## Calculated outward shift of the neighbours, maximum shift of a host atom and maximum atomic spin moment for point defects in crystals that contain nickel

For 10 point defects in crystals that contain nickel, outward shift of the neighbours, maximum shift of a host atom and maximum atomic spin moment were calculated with PBEsol in VASP. The table sums up what came out.

| crystal | crystal structure | defect | mean outward shift of neighbours (Å) | max. shift of a host atom (Å) | max. spin moment of an atom (μB) |
|---|---|---|---|---|---|
| CoNi3 | Cmmm | Ni-on-Co antisite, cell of 32 atoms | 0.007 | 0.01 | 1.69 |
| MnFeNi | P3m1 | Mn-on-Fe antisite, cell of 27 atoms | 0.002 | 0.01 | 0.22 |
| MnFeNi6 | Fm-3m | Fe-on-Mn antisite, cell of 32 atoms | −0.015 | 0.02 | 3.20 |
| Fe2Co3Ni3 | P4mm | Co-on-Fe antisite (next to 8 Co and 4 Ni), cell of 32 atoms | −0.013 | 0.02 | 2.69 |
| MnCoNi6 | P4/mmm | Ni vacancy (next to 4 Co and 8 Ni), cell of 31 atoms | −0.034 | 0.04 | 3.26 |
| FeNi3 | Cu3Au type | Ni vacancy, cell of 31 atoms | −0.029 | 0.06 | 2.88 |
| MnFeNi3Pd3 | P-4m2 | Ni vacancy (next to 4 Fe, 4 Ni and 4 Pd), cell of 31 atoms | −0.021 | 0.08 | 3.68 |
| CoNi2Si6 | P-3m1 | Co-on-Si antisite (next to 3 Co, 1 Ni and 6 Si), cell of 36 atoms | −0.013 | 0.10 | 1.12 |
| Li2FeNiO4 | I-4m2 | Ni vacancy, cell of 31 atoms | 0.115 | 0.13 | 2.78 |
| MnNi2Sb | Heusler | Sb vacancy, cell of 31 atoms | −0.205 | 0.20 | 3.67 |

The largest outward shift of the neighbours in the table belongs to the Ni vacancy in Li2FeNiO4, at 0.115 Å, and the smallest to the Sb vacancy in MnNi2Sb, at −0.205 Å. In most cases a larger outward shift of the neighbours goes along with a smaller maximum atomic spin moment.

The Ni vacancy in Li2FeNiO4 goes against this: its outward shift of the neighbours is larger than that of the Co-on-Si antisite in CoNi2Si6 (0.115 Å against −0.013 Å), yet its maximum atomic spin moment is larger (2.78 μB against 1.12 μB). For outward shift of the neighbours, the mean is −0.055 Å across the 5 crystals that contain manganese and 0.013 Å across the others.